The substitution energy, maximum gap near the Fermi level and distance to the site's neighbours of 6 point defects in crystals that contain silicon were calculated with LDA in VASP, and the results are collected in the following table.

```
crystal,crystal structure,defect,substitution energy (eV),max. gap near the Fermi level (eV),mean distance to neighbours (Å)
Y2Ni2SiTe,R3m,"Hf-doped, cell of 24 atoms",0.5,0.34,2.80
Si3N4,P31c,"Ce-doped, cell of 28 atoms",2.8,1.85,2.14
SiC,zinc blende,"Sn-doped, cell of 54 atoms",3.0,1.28,2.07
Si3Ge3N8,C2,"Sb-doped, cell of 28 atoms",3.9,1.74,2.05
Si9Ge3N16,P1,"O-doped, cell of 28 atoms",0.8,3.20,1.81
SiO2,P4_12_12,"B-doped, cell of 24 atoms",4.0,5.43,1.45
```

Maximum gap near the Fermi level and distance to the site's neighbours are negatively correlated in this set: crystals whose maximum gap near the Fermi level is larger mostly have a smaller distance to the site's neighbours. The trend does not hold for Ce-doped Si3N4 and Sn-doped SiC. Although the maximum gap near the Fermi level of Ce-doped Si3N4, 1.85 eV, is larger than that of Sn-doped SiC, 1.28 eV, the distance to the site's neighbours of Ce-doped Si3N4 (2.14 Å) is larger than that of Sn-doped SiC (2.07 Å).

The defects are neutral, and their energies refer to atoms exchanged with the pure elements.